Calculated values of density of states near the Fermi level and work function, films with (110) faces

For 6 films with (110) faces, the density of states near the Fermi level and work function were calculated with vdW-DF-cx in Quantum ESPRESSO 7.5. The results are given below. Before the present calculations, each structure was relaxed with PBEsol.

```
crystal,crystal structure,film,DOS within 0.2 eV of the Fermi level (states/eV per atom),work function (eV)
BeCdOs4Si2(110),–,"8 Å, Cd at the surface",0.740,4.54
TaNbC2(110),P4/mmm,8.9 Å,0.383,3.74
YNbPd(110),–,"9 Å, Pd at the surface",1.068,3.45
K5In2Hg8(110),–,"11 Å, In at the surface",0.569,3.20
Y2Nb2AuPd(110),–,"9 Å, Au at the surface",1.260,3.55
BeOs2Si(110),–,"8 Å, Be at the surface",0.727,5.15
```

The density of states near the Fermi level and the work function show no clear relation in this table. At 5.15 eV, the work function of BeOs2Si(110) is the largest in the set. The work function of K5In2Hg8(110), 3.20 eV, is the smallest. A mean work function of 3.58 eV is found for the 3 crystals that contain niobium. The other crystals average 4.30 eV.